Formation energy, minimum direct gap and volume per atom of crystals of three elements

Listed below are 14 crystals of three elements together with their formation energy, minimum direct gap and volume per atom. All values were obtained from r2SCAN calculations performed in the unnamed plane-wave code.

```
crystal    structure  formation energy (eV/atom)  minimum direct gap (eV)  volume per atom (Å³)
Rb3NbO8        I-42m                      -1.530                    3.484                  16.7
Ga2In3As5       Imm2                      -0.401                    0.249                  26.1
In7As5P2         R3m                      -0.382                    0.287                  27.7
Ga2CdO4          I-4                      -1.790                    2.355                  14.3
MgZn3S4         R-3m                      -0.931                    0.986                  16.6
ZnGa2O4       spinel                      -2.012                    3.417                  10.3
ScGaO3           R32                      -2.908                    4.661                  10.7
ZrSn3O8           P2                      -2.304                    3.195                  12.0
Al3SbAs2        P3m1                      -0.472                    1.212                  25.0
Ga5AsP4         Imm2                      -0.509                    1.853                  20.7
ZnAl2O4       spinel                      -2.897                    4.771                   9.4
CsSnP         P4/nmm                      -0.121                    1.230                  41.7
ZnGeO3           R3c                      -1.690                    2.455                   9.5
Sn2Pb3Se5       R-3m                      -0.570                    0.174                  28.6
```

A higher formation energy goes, for most of the crystals, with a larger volume per atom. ZnGeO3 and ZrSn3O8 run against the tendency: with a formation energy of -1.690 eV/atom against -2.304 eV/atom, ZnGeO3 has the higher formation energy, whereas its volume per atom, 9.5 Å³ against 12.0 Å³, is smaller. The 7 crystals that contain oxygen have a mean formation energy of -2.162 eV/atom, compared with -0.484 eV/atom for the others. The formation energy ranges from -2.908 eV/atom for ScGaO3 to -0.121 eV/atom for CsSnP.